Band gap, electron affinity and ionisation energy: calculated values for films with (010) faces

For 8 films with (010) faces, the band gap, electron affinity and ionisation energy were calculated with LDA in GPAW. The results are listed in the table below. Before these calculations, the structures had been relaxed with a different method, r2SCAN.

```
crystal         crystal structure             film  band gap (eV)  electron affinity (eV)  ionisation energy (eV)
Al2SiGeO7(010)                 Cm            3.9 Å          1.025                     4.8                     5.8
AgSbSe(010)                  Pnma            4.3 Å          0.417                     4.7                     5.1
AlB3P2N2(010)                  Cm            7.6 Å          0.754                     4.3                     5.1
Al4Sb2AsP(010)                 Cm            8.3 Å          0.972                     4.2                     5.2
PbCl2(010)                   Pnma            9.0 Å          3.352                     4.0                     7.3
SiGe(010)                      Cm  5.9 Å, H-capped          1.434                     3.3                     4.7
ZrHfO4(010)                  Pmmn            7.1 Å          3.324                     3.0                     6.3
PbF2(010)                    Pnma            7.7 Å          4.303                     2.4                     6.7
```

As a rule, a higher ionisation energy goes with a larger band gap, though not in every case. The tendency does not hold for Al4Sb2AsP(010) and SiGe(010). The ionisation energy of Al4Sb2AsP(010), 5.2 eV, is higher than that of SiGe(010), 4.7 eV, but its band gap, 0.972 eV, is smaller than the 1.434 eV of SiGe(010). Of the crystals listed, PbCl2(010) has the highest ionisation energy, 7.3 eV, and SiGe(010) has the lowest, 4.7 eV.